Density of states near the Fermi level and defect formation energy calculated for point defects in crystals that contain palladium

Using Quantum ESPRESSO 7.5 with PBEsol, we computed the density of states near the Fermi level and defect formation energy of 9 point defects in crystals that contain palladium, and the table reports the results.

| crystal | crystal structure | defect | DOS within 0.4 eV of the Fermi level (states/eV per atom) | defect formation energy (eV) |
|---|---|---|---|---|
| CaPd2 | cubic Laves | Pd vacancy, cell of 23 atoms | 0.49 | 1.887 |
| PdSe | NiAs type | Pd-on-Se antisite, cell of 36 atoms | 0.56 | 0.636 |
| NiPd | WC type | Pd vacancy, cell of 35 atoms | 1.57 | 1.632 |
| NbPd3 | I4/mmm | Nb-on-Pd antisite (site 2 of 2), cell of 36 atoms | 0.63 | 0.921 |
| PdS | NiAs type | O interstitial, +2% biaxial strain in the (0001) plane, cell of 37 atoms | 0.55 | −0.127 |
| NiPdGe | P4/nmm | Ni-on-Pd antisite, cell of 24 atoms | 0.23 | 0.775 |
| K2PdH4 | I4/mmm | H vacancy (2-fold site), cell of 34 atoms | 0.19 | 0.416 |
| ZnAl4Pd | R-3m | Zn-on-Pd antisite, cell of 24 atoms | 0.31 | 2.078 |
| PdPtW | Imm2 | W-on-Pd antisite, −1.2% biaxial strain in the (001) plane, cell of 27 atoms | 0.58 | 1.127 |

Sorting the crystals by density of states near the Fermi level does not bring any clear order into their defect formation energies. Among these crystals, the Zn-on-Pd antisite in ZnAl4Pd has the highest defect formation energy, 2.078 eV, and the O interstitial in PdS the lowest, −0.127 eV.

Only neutral defects are considered, and the pure elements serve as the source and sink for the exchanged atoms.